For 14 crystals that contain iron, the maximum atomic spin moments were calculated with WC, using FLEUR, and the results are collected in the following table. The crystal structures had been relaxed with PBE before these calculations. Of the quantities listed, only the mean atomic mass is obtained from the formula rather than from the calculations.

| crystal | structure | mean atomic mass (u) | max. spin moment of an atom (μB) |
|---|---|---|---|
| FeNiPdPt | Pmm2 | 104.0 | 3.177 |
| Fe2PdPt | Pmmm | 103.3 | 2.990 |
| Fe3Ni2Ir4Si3 | P-3m1 | 94.8 | 2.771 |
| MnFeNiPt | Pmmm | 91.1 | 3.262 |
| Fe3Ni2Pt | C2/m | 80.0 | 2.752 |
| FeCo3Ni3Pd5 | P31m | 78.4 | 2.915 |
| Fe4Ni2Pt | R-3m | 76.5 | 2.795 |
| FeNi3 | Cu3Au type | 58.0 | 2.889 |
| Fe2Co3 | I4/mmm | 57.7 | 2.532 |
| Fe2Ni3 | P-3m1 | 57.6 | 2.519 |
| FeCo | R-3m | 57.4 | 2.512 |
| Fe2CoNi | R3m | 57.3 | 2.532 |
| LiFe6P4 | P-6m2 | 42.4 | 1.336 |
| FeCoB2 | Amm2 | 34.1 | 0.945 |

A tendency can be seen in the table: a larger maximum atomic spin moment mostly comes with a higher mean atomic mass. Compare FeCo3Ni3Pd5 with Fe3Ni2Ir4Si3. The maximum atomic spin moment is larger for FeCo3Ni3Pd5 (2.915 μB, against 2.771 μB), while the mean atomic mass of FeCo3Ni3Pd5 is lower (78.4 u, against 94.8 u). The largest maximum atomic spin moment is found for MnFeNiPt and the smallest for FeCoB2.